Change in volume per atom and substitution energy of phosphorus-doped crystals

The table holds calculated change in volume per atom and substitution energy. It covers 6 phosphorus-doped crystals. The calculations used MACE-MPA-0 in MACE.

| crystal | crystal structure | defect | change in volume (%) | substitution energy (eV) |
|---|---|---|---|---|
| Sr3MnN3 | P6_3/m | P-doped, cell of 28 atoms | 5.1 | 0.59 |
| TaSiC2 | P3m1 | P-doped, cell of 32 atoms | 2.8 | 0.30 |
| MoSi3C4 | P3m1 | P-doped, cell of 32 atoms | 2.8 | 1.78 |
| Ti4C3 | R-3m | P-doped, cell of 28 atoms | 2.2 | -1.02 |
| ZrHfAs2 | P-6m2 | P-doped, cell of 32 atoms | -0.6 | -0.22 |
| CdTe | zinc blende | P-doped, cell of 32 atoms | -2.4 | 0.85 |

Sorting by substitution energy gives no clear order in the change in volume per atom. The change in volume per atom is largest for P-doped Sr3MnN3, 5.1 %, and smallest for P-doped CdTe, -2.4 %.

The defects are neutral. Their energies refer to atoms exchanged with the pure elements.